All values in the table below are results of calculations with rev-vdW-DF2 in CP2K. They give the band gap, lattice parameter a and density of 10 crystals of space group R-3m that contain oxygen.

\begin{tabular}{lrrr}
\hline
crystal & band gap (eV) & a (Å) & density (g/cm³) \\
\hline
NbO2 & 0.0 & 3.1399 & 5.817 \\
CoPdO2 & 0.0 & 2.8417 & 7.853 \\
LiTiO2 & 0.0 & 2.9028 & 3.978 \\
CoPtO2 & 0.0 & 2.8365 & 11.399 \\
RbLuO2 & 0.3 & 3.4341 & 6.520 \\
LuAgO2 & 2.0 & 3.4020 & 8.305 \\
LaCuO2 & 2.6 & 3.8660 & 5.281 \\
LiGaO2 & 3.6 & 2.9482 & 4.940 \\
NaScO2 & 4.1 & 3.1606 & 3.544 \\
LiAlO2 & 6.3 & 2.8197 & 3.341 \\
\hline
\end{tabular}

The largest lattice parameter a in the table belongs to LaCuO2, with 3.8660 Å, and the smallest to LiAlO2, with 2.8197 Å. No systematic dependence of the lattice parameter a on the band gap can be discerned among the crystals listed. Of the crystals listed, 3 contain lithium. Their mean lattice parameter a is 2.8902 Å, while that of the others is 3.2401 Å.